### Table of minimum direct gaps for crystals of four elements

My calculations with HSE06@PBE in GPAW gave the minimum direct gaps of the 8 crystals of four elements shown in the table. All structures were taken from an earlier relaxation with PBE. The column with the mean atomic mass only depends on the formula, so it is not a calculated result.

| crystal | mean atomic mass (u) | minimum direct gap (eV) |
|---|---|---|
| Zr2SiGeO8 (R3m) | 34 | 6.2 |
| Al2GaSbN2 (P2_1) | 46 | 1.7 |
| Sr3Zr2HfO9 (P4/mmm) | 51 | 5.6 |
| Y2ZrHgO6 (P2_1/c) | 57 | 3.9 |
| Cs3Na3Br2O2 (Fmmm) | 66 | 2.4 |
| Cs2CaSnBr6 (P4/mmm) | 90 | 1.8 |
| Al2Ga2InSb5 (Imm2) | 92 | 0.7 |
| Cs6IBrO2 (P4/mmm) | 104 | 1.6 |

When I compared the mean atomic mass with the minimum direct gap, a higher mean atomic mass was most of the time linked to a smaller minimum direct gap. I noticed at least one case that does not fit. With 57 u, the mean atomic mass of Y2ZrHgO6 is higher than the 46 u of Al2GaSbN2, but the minimum direct gap of Y2ZrHgO6 is larger, at 3.9 eV against 1.7 eV. Of all the crystals in the table, Zr2SiGeO8 has the largest minimum direct gap (6.2 eV) and Al2Ga2InSb5 the smallest (0.7 eV). The 3 crystals that contain zirconium have a mean minimum direct gap of 5.2 eV, while the others have a mean of 1.6 eV.